Calculated outward shift of the neighbours and maximum shift of a host atom (method PET-MAD-S 1.6, code UPET 0.3.1) are tabulated for 15 germanium vacancies in crystals that contain germanium.

| crystal | crystal structure | defect | mean outward shift of neighbours (Å) | max. shift of a host atom (Å) |
|---|---|---|---|---|
| Ge3N4 | Fd-3m | Ge vacancy (4-fold site), cell of 27 atoms | 0.3 | 0.27 |
| Si7Ge | Pm | Ge vacancy (site 2 of 2), cell of 31 atoms | −0.2 | 0.29 |
| Si5GeC4 | I-4 | Ge vacancy, cell of 39 atoms | −0.2 | 0.32 |
| Si5Ge7 | P3m1 | Ge vacancy (site 5 of 7), cell of 47 atoms | −0.3 | 0.32 |
| SiGe15 | Pm | Ge vacancy (site 2 of 15), cell of 31 atoms | −0.3 | 0.35 |
| GePb | zinc blende | Ge vacancy, cell of 31 atoms | −0.4 | 0.39 |
| SiGe9 | R3m | Ge vacancy (site 5 of 9), cell of 29 atoms | −0.3 | 0.40 |
| SiGe | Pmma | Ge vacancy, cell of 31 atoms | −0.3 | 0.42 |
| Si2GeC | Pmm2 | Ge vacancy, cell of 31 atoms | 0.0 | 0.48 |
| SiGe6Sn | R3m | Ge vacancy (site 6 of 6), cell of 31 atoms | −0.3 | 0.51 |
| Ge2Sn | P-3m1 | Ge vacancy (next to 4 Ge), cell of 23 atoms | −0.3 | 0.57 |
| Si5Ge7Sn2 | Imm2 | Ge vacancy (site 2 of 4), cell of 27 atoms | −0.5 | 1.83 |
| Ge7Sn | P3m1 | Ge vacancy (site 3 of 7), cell of 31 atoms | −0.5 | 2.00 |
| Si6Ge5Sn | P3m1 | Ge vacancy (site 4 of 5), cell of 35 atoms | −0.6 | 2.34 |
| Si4Ge5Sn | I-4m2 | Ge vacancy (site 1 of 3), cell of 29 atoms | −0.6 | 2.41 |

The Ge vacancy in Si4Ge5Sn has the largest maximum shift of a host atom in the table (2.41 Å), and the Ge vacancy in Ge3N4 has the smallest maximum shift of a host atom (0.27 Å). A larger maximum shift of a host atom mostly goes with a smaller outward shift of the neighbours.

The trend does not hold for the Ge vacancy in Si2GeC compared with the Ge vacancy in Si5Ge7. With a maximum shift of a host atom of 0.48 Å against 0.32 Å, the Ge vacancy in Si2GeC still has the larger outward shift of the neighbours, 0.0 Å against −0.3 Å. The 6 crystals that contain tin have a mean maximum shift of a host atom of 1.61 Å. For the others, the mean is 0.36 Å.